## Calculated effective hole masses of crystals that contain aluminium

Here we list 21 crystals that contain aluminium together with their effective hole masses. The values are results of AM05 calculations that we run in SIESTA 5.4.2. We take the structures from an earlier relaxation with PBEsol. The formula gives the mean atomic mass, so no calculation enters it.

```
crystal,structure,mean atomic mass (u),hole mass (mₑ)
LaAlSe3,R-3c,80.56,0.304
AlBiS3,P2_1/m,66.43,0.477
AlGaIn2P4,I-4,56.28,0.224
Al2GaAs2P,Cm,50.75,0.228
Al3Ga3As2P4,Cm,46.99,0.233
BaHfAl2O6,Imm2,46.58,1.305
Al2GaIn3N6,P31m,46.02,0.361
Al3Ga3AsP5,Cm,43.33,0.268
Al2Ga3InN6,P31m,38.50,0.489
CaHfAl2O6,Imm2,36.85,1.148
BaAlGaH2O3,P-62c,35.51,1.141
AlGa2N3,Cm,34.74,0.516
YAl2GaN4,Cm,33.58,1.737
YAlO3,cubic perovskite,32.78,0.720
AlGaO3,R32,28.94,1.764
AlGaO3,C2/m,28.94,4.164
ScAl2GaN4,R-3m,28.08,0.679
Al2GaN3,P3m1,27.62,0.691
GaAl3N4,C2/m,25.84,0.650
VAlC2,R3m,25.49,1.256
ScAlO3,R32,23.99,2.610
```

The effective hole mass ranges from 0.224 mₑ for AlGaIn2P4 to 4.164 mₑ for AlGaO3 (C2/m). Crystals with a higher mean atomic mass mostly have a smaller effective hole mass. The tendency does not hold for BaHfAl2O6 and GaAl3N4. With 46.58 u against 25.84 u, BaHfAl2O6 has the higher mean atomic mass, yet its effective hole mass (1.305 mₑ) is larger than that of GaAl3N4 (0.650 mₑ). Averaging the effective hole mass gives 1.836 mₑ over the 7 crystals that contain oxygen and 0.580 mₑ over the others.